A table of change in volume per atom, density of states near the Fermi level, distance to the site's neighbours and maximum atomic spin moment for point defects in crystals that contain sulfur

The table lists the change in volume per atom, density of states near the Fermi level, distance to the site's neighbours and maximum atomic spin moment of 7 point defects in crystals that contain sulfur. All values were calculated with PBE+D3(BJ) in VASP 6.6.1.

| crystal | crystal structure | defect | change in volume (%) | DOS within 0.4 eV of the Fermi level (states/eV per atom) | mean distance to neighbours (Å) | max. spin moment of an atom (μB) |
|---|---|---|---|---|---|---|
| VBiS4 | P-6m2 | Cd-doped, cell of 24 atoms | -5.09 | 0.8 | 2.63 | 0.502 |
| NbWS4 | P-6m2 | Cr-doped, cell of 24 atoms | -1.97 | 0.3 | 2.34 | 0.962 |
| VWTe2S2 | P-6m2 | Se-doped, cell of 24 atoms | -0.97 | 0.4 | 2.45 | 0.723 |
| TiWTe2S2 | P-6m2 | 12.5% Cl | -0.35 | 0.5 | 2.42 | 0.191 |
| TiMoTeS3 | P3m1 | 8.33% Sb | 2.25 | 0.7 | 2.74 | 0.001 |
| VSbS4 | P-6m2 | Hf-doped, cell of 24 atoms | 2.95 | 0.5 | 2.54 | 1.024 |
| TaFeS4 | P-6m2 | 25% Br | 4.00 | 0.3 | 2.64 | 1.453 |

Of all entries, TaFeS4 with 25% Br has the largest maximum atomic spin moment (1.453 μB) and TiMoTeS3 with 8.33% Sb the smallest maximum atomic spin moment (0.001 μB). On the whole, the maximum atomic spin moment drops as the density of states near the Fermi level rises, though not in every case. Hf-doped VSbS4 and Se-doped VWTe2S2 run the other way. The density of states near the Fermi level of Hf-doped VSbS4, at 0.5 states/eV per atom, is higher than the 0.4 states/eV per atom of Se-doped VWTe2S2, yet the maximum atomic spin moment of Hf-doped VSbS4 is larger, at 1.024 μB against 0.723 μB. In the table, 3 crystals contain tellurium. Their mean maximum atomic spin moment is 0.305 μB, compared with 0.985 μB for the rest.